**Substitution energy, density of states near the Fermi level and change in volume per atom: results for sulfur-doped crystals that contain nitrogen**

Below are 9 sulfur-doped crystals that contain nitrogen with their substitution energy, density of states near the Fermi level and change in volume per atom. We computed them with PBEsol, using Quantum ESPRESSO.

\begin{tabular}{lrrrrr}
\hline
crystal & crystal structure & defect & substitution energy (eV) & DOS within 0.4 eV of the Fermi level (states/eV per atom) & change in volume (\%) \\
\hline
B3AsN2 & P3m1 & S-doped, cell of 24 atoms & -1.36 & 0.1 & -1.654 \\
Ga2AsN & R3m & S-doped, cell of 28 atoms & -1.25 & 0.1 & 4.928 \\
Al2Ga2PN3 & P3m1 & S-doped, cell of 32 atoms & -0.34 & 0.1 & 0.082 \\
Zr2HfCN2 & P-3m1 & S-doped, cell of 24 atoms & 0.11 & 0.3 & 2.890 \\
Sc3Te3N & P-62m & S-doped, cell of 28 atoms & 0.56 & 0.3 & 1.653 \\
La2TiMoN4 & P-6m2 & S-doped, cell of 32 atoms & 1.00 & 0.3 & 2.766 \\
TaNbN & P4/nmm & S-doped, cell of 24 atoms & 2.19 & 0.6 & 3.708 \\
HfNbCN & P3m1 & S-doped, cell of 36 atoms & 2.38 & 0.2 & 2.536 \\
Nb2N & P-31m & S-doped, cell of 27 atoms & 2.69 & 0.5 & 3.390 \\
\hline
\end{tabular}

In substitution energy, S-doped B3AsN2 sits at the bottom with −1.36 eV. S-doped Nb2N sits at the top with 2.69 eV. Crystals with a higher density of states near the Fermi level mostly have a higher substitution energy as well. Not all crystals follow this. S-doped Zr2HfCN2 has a higher density of states near the Fermi level than S-doped HfNbCN, 0.3 states/eV per atom against 0.2 states/eV per atom. Its substitution energy, 0.11 eV, is still lower than the 2.38 eV of S-doped HfNbCN. For the 3 crystals that contain niobium, the substitution energy averages 2.42 eV. The remaining crystals average −0.21 eV.

The energies refer to neutral defects. Atoms added or removed come from or go to the pure elements.